Table 1 gives calculated values of volumes per atom for 7 crystals of space group P6_3/mmc. The calculations used PET-OMat-S and were run in UPET. The column of mean atomic masses is derived from the formulas, not from the calculations.

| crystal | volume per atom (Å³) | mean atomic mass (u) |
|---|---|---|
| CrN | 8.1 | 33.00 |
| Ti2SiC | 13.0 | 33.96 |
| Li2Pt | 13.7 | 69.65 |
| SrZrO3 | 15.1 | 45.37 |
| Zr3Bi | 23.1 | 120.66 |
| LaCuPb | 25.8 | 136.55 |
| GaInTe3 | 33.2 | 113.47 |

Of the crystals listed, GaInTe3 has the largest volume per atom, at 33.2 Å³. The smallest volume per atom belongs to CrN, at 8.1 Å³. Crystals with a higher mean atomic mass tend to have a larger volume per atom. Li2Pt runs against this tendency when compared with SrZrO3. Its mean atomic mass is higher, with 69.65 u as opposed to 45.37 u. Its volume per atom, however, is smaller, with 13.7 Å³ as opposed to 15.1 Å³.